Values of outward shift of the neighbours and maximum shift of a host atom in a set of point defects in crystals that contain tellurium

The table lists the outward shift of the neighbours and maximum shift of a host atom of 11 point defects in crystals that contain tellurium, calculated with PBEsol in the unnamed code.

| crystal | crystal structure | defect | mean outward shift of neighbours (Å) | max. shift of a host atom (Å) |
|---|---|---|---|---|
| Mo4Te6SeS | – | Mo vacancy (next to 2 Mo, 1 S and 5 Te), sheet, cell of 23 atoms | 0.06 | 0.82 |
| Hg4TeS3 | P-43m | S vacancy, cell of 31 atoms | 0.12 | 0.79 |
| Ga3Te2Se | – | Ga-on-Te antisite (site 1 of 4), sheet, cell of 36 atoms | 0.04 | 0.30 |
| CoMoTeO6 | – | Co vacancy, sheet, cell of 35 atoms | 0.14 | 0.29 |
| Ge2TeS | Cm | Ge-on-Te antisite, −2% biaxial strain in the (100) plane, cell of 36 atoms | −0.23 | 0.28 |
| Y8SbAs3Te4 | R-3m | Sb-on-Y antisite (next to 3 As and 3 Te), cell of 32 atoms | 0.08 | 0.22 |
| LiIn2CuTe4 | I-4 | In-on-Li antisite, +2% biaxial strain in the (001) plane, cell of 32 atoms | 0.17 | 0.17 |
| Pb2TeSe | P-1 | Pb-on-Se antisite, cell of 32 atoms | 0.07 | 0.15 |
| MoTeSe | – | Te-on-Se antisite (site 1 of 2), sheet, cell of 36 atoms | 0.02 | 0.07 |
| SiBiTe3 | – | Te-on-Bi antisite, sheet, cell of 30 atoms | −0.05 | 0.07 |
| Pb7TeSeS5 | R3m | Se-on-S antisite (site 3 of 5), cell of 42 atoms | 0.06 | 0.06 |

Values of outward shift of the neighbours range from −0.23 Å for the Ge-on-Te antisite in Ge2TeS to 0.17 Å for the In-on-Li antisite in LiIn2CuTe4. The table shows no clear relation between outward shift of the neighbours and maximum shift of a host atom.